## Computed defect formation energy and density of states near the Fermi level for a set of point defects in crystals that contain lithium

Here we look at 11 point defects in crystals that contain lithium. Their defect formation energy and density of states near the Fermi level, as listed below, are results of calculations with PBEsol, performed in Quantum ESPRESSO.

| crystal | crystal structure | defect | defect formation energy (eV) | DOS within 0.4 eV of the Fermi level (states/eV per atom) |
|---|---|---|---|---|
| LiIn | CsCl type | N interstitial, cell of 33 atoms | 0.79 | 0.3 |
| Sr4LiMg | I422 | Sr-on-Mg antisite, cell of 24 atoms | 0.69 | 1.2 |
| Li2Mg3As2Se | P4/mmm | Se vacancy, cell of 31 atoms | 3.15 | 0.2 |
| LiYCu4 | F-43m | O interstitial, cell of 25 atoms | −2.87 | 0.4 |
| Li7Sn2 | Cmmm | Li-on-Sn antisite (next to 13 Li and 1 Sn), cell of 36 atoms | −0.24 | 0.2 |
| LiFeP | P4/nmm | Fe-on-Li antisite, cell of 24 atoms | 1.46 | 0.6 |
| Li4SO3 | P3m1 | Li vacancy (site 4 of 4), cell of 31 atoms | 1.23 | 0.1 |
| Li3Pb | Fm-3m | Pb vacancy, cell of 31 atoms | 1.43 | 0.3 |
| Li2AuGe | F-43m | Li-on-Au antisite, cell of 32 atoms | 0.76 | 0.3 |
| LiNb2O4 | Pnnm | O vacancy (4-fold site), cell of 27 atoms | 5.29 | 0.5 |
| NaLiAu2Ge2 | Imm2 | Li-on-Na antisite, cell of 24 atoms | −0.28 | 0.3 |

The defect formation energy ranges from −2.87 eV for the O interstitial in LiYCu4 to 5.29 eV for the O vacancy in LiNb2O4. In this table, defect formation energy and density of states near the Fermi level show no clear relation to each other.

The defects considered here are neutral, and their energies refer to atoms exchanged with the pure elements.